This data set contains 9 point defects in crystals that contain nitrogen. For each, VASP with LDA provides the calculated defect formation energy and maximum shift of a host atom.

| crystal | crystal structure | defect | defect formation energy (eV) | max. shift of a host atom (Å) |
|---|---|---|---|---|
| Ga3AlN4 | P3m1 | Al-on-Ga antisite (site 3 of 3), cell of 32 atoms | −1.8 | 0.05 |
| Sc2AlN3 | Cmcm | Sc-on-Al antisite, cell of 24 atoms | −1.8 | 0.10 |
| ZrHfCN | R3m | H interstitial, cell of 29 atoms | 1.0 | 0.09 |
| HfTaCN | R3m | C-on-N antisite, cell of 28 atoms | 1.8 | 0.04 |
| YScN2 | Pmmn | N vacancy (next to 4 Sc and 2 Y), cell of 31 atoms | 3.8 | 0.12 |
| ScN | rock salt | Sc vacancy, cell of 31 atoms | 5.3 | 0.12 |
| AlGa4InN6 | Cm | Ga vacancy (site 4 of 4), cell of 35 atoms | 7.9 | 0.27 |
| YSc2AlN4 | R3m | Y vacancy, cell of 31 atoms | 8.2 | 0.12 |
| YSc5N6 | P-3m1 | Sc vacancy (site 2 of 3), cell of 35 atoms | 10.2 | 0.16 |

A higher defect formation energy generally goes with a larger maximum shift of a host atom in this table. The tendency does not hold for the C-on-N antisite in HfTaCN and the Sc-on-Al antisite in Sc2AlN3. Although the C-on-N antisite in HfTaCN has a higher defect formation energy (1.8 eV, against −1.8 eV for the Sc-on-Al antisite in Sc2AlN3), its maximum shift of a host atom of 0.04 Å is smaller than the 0.10 Å of the Sc-on-Al antisite in Sc2AlN3.